# Computed density of states near the Fermi level, lattice parameter c and Drude plasma energy of crystals of space group Cmmm that contain aluminium

Each row is one of 8 crystals of space group Cmmm that contain aluminium. The columns give the density of states near the Fermi level, lattice parameter c and Drude plasma energy. These are calculated values, obtained with r2SCAN in the unnamed code.

| crystal | DOS within 0.2 eV of the Fermi level (states/eV per atom) | c (Å) | Drude plasma energy (eV) |
|---|---|---|---|
| Al3Cu | 0.34 | 2.778 | 9.7 |
| TiAl3 | 0.49 | 2.839 | 5.4 |
| Al3Ag | 0.34 | 2.859 | 9.7 |
| Al3RhRu2 | 0.61 | 2.977 | 6.4 |
| Al3NiRu2 | 0.23 | 3.023 | 5.0 |
| V5Al | 0.89 | 3.048 | 3.8 |
| Al3CuRu2 | 0.30 | 3.050 | 4.5 |
| Al3PtRu2 | 0.22 | 3.064 | 5.2 |

Crystals with a larger lattice parameter c mostly have a lower Drude plasma energy. There are exceptions. One exception is Al3PtRu2. It has a larger lattice parameter c than V5Al (3.064 Å against 3.048 Å), but its Drude plasma energy is higher (5.2 eV against 3.8 eV).